## Current results on basal-plane Drude plasma energy, c-axis product of resistivity and mean free path and lattice parameter a for crystals of space group P4mm that contain rhodium

This report covers 18 crystals of space group P4mm that contain rhodium. For each of them I calculated the basal-plane Drude plasma energy, c-axis product of resistivity and mean free path and lattice parameter a with r2SCAN in the unnamed plane-wave code, and the table gives the values.

\begin{tabular}{lrrr}
\hline
crystal & basal-plane Drude plasma energy (eV) & c-axis product of resistivity and mean free path (×10⁻¹⁶ Ω m²) & a (Å) \\
\hline
PtRhIr2 & 8.2 & 6.7 & 2.7232 \\
PtRhRu2 & 8.8 & 6.8 & 2.6948 \\
TiTaRhRu & 5.1 & 7.3 & 2.9780 \\
TaAlRhRu & 4.9 & 9.0 & 3.0017 \\
AlRhRuW & 6.2 & 9.5 & 2.8655 \\
AlRhRuMo & 6.2 & 9.5 & 2.8637 \\
Cu2PtRh & 6.0 & 11.5 & 2.7077 \\
NbAlRhRu & 5.0 & 12.3 & 3.0072 \\
NbGaRhRu & 4.9 & 12.8 & 3.0185 \\
NbAlRhMo & 4.6 & 14.9 & 3.1790 \\
PtRhMo2 & 6.5 & 17.6 & 2.7269 \\
NbAlCuRh & 5.5 & 17.8 & 2.8856 \\
NbAlRhW & 4.6 & 18.2 & 3.1920 \\
TiCuRhW & 4.1 & 20.9 & 3.1336 \\
TaCuRhRu & 4.2 & 22.6 & 3.1539 \\
NbCuRhRu & 4.4 & 23.1 & 3.1632 \\
TaAl3Rh2 & 2.6 & 23.5 & 2.9861 \\
Al3NiRhRu & 4.7 & 27.9 & 2.9779 \\
\hline
\end{tabular}

The lattice parameter a ranges from 2.6948 Å for PtRhRu2 to 3.1920 Å for NbAlRhW. As far as I can see, the basal-plane Drude plasma energy tends to run against the lattice parameter a: where the lattice parameter a is larger, the basal-plane Drude plasma energy is usually lower. The trend fails for NbAlRhMo and TaAl3Rh2. NbAlRhMo leads in lattice parameter a, 3.1790 Å to 2.9861 Å, and yet its basal-plane Drude plasma energy of 4.6 eV is higher than the 2.6 eV of TaAl3Rh2. The lattice parameter a of PtRhRu2, 2.6948 Å, is close to that of Cu2PtRh, 2.7077 Å. The basal-plane Drude plasma energy is not, since I get 8.8 eV and 6.0 eV. The mean lattice parameter a differs between the two groups, at 2.7131 Å for the 4 crystals that contain platinum and 3.0290 Å for all others.